Here you will find 11 crystals of space group P4/mmm that contain palladium together with their Fermi velocity, elastic constant C11, elastic constant C33 and density of states near the Fermi level. Every value comes from a PBEsol calculation run in VASP 6.6.1.

| crystal | mean Fermi velocity (×10⁵ m/s) | C11 (GPa) | C33 (GPa) | DOS within 0.2 eV of the Fermi level (states/eV per atom) |
|---|---|---|---|---|
| CuPd2Sn | 6.8 | 214.35 | 220 | 0.39 |
| PdRuSi2 | 5.3 | 322.95 | 243 | 0.43 |
| AgPd | 7.1 | 239.95 | 197 | 0.44 |
| CdPdO2 | 3.5 | 316.81 | 151 | 0.45 |
| AuPd2Sn | 4.5 | 207.49 | 196 | 0.63 |
| TaPd | 5.2 | 416.85 | 372 | 0.74 |
| FePd3 | 4.5 | 339.57 | 272 | 0.79 |
| VPd | 3.9 | 438.54 | 358 | 0.93 |
| TiPd | 3.9 | 270.22 | 277 | 1.16 |
| Zr2NiPd | 3.5 | 155.92 | 165 | 1.19 |
| PdRu | 4.1 | 432.51 | 373 | 1.48 |

As a rule of thumb for this set, the higher the elastic constant C33, the higher the elastic constant C11, with some exceptions. One exception is CuPd2Sn. Its elastic constant C33 is higher than that of CdPdO2 (220 GPa against 151 GPa), yet its elastic constant C11 is lower (214.35 GPa against 316.81 GPa). Among the crystals in the table, PdRu has the highest elastic constant C33 at 373 GPa, and CdPdO2 has the lowest at 151 GPa.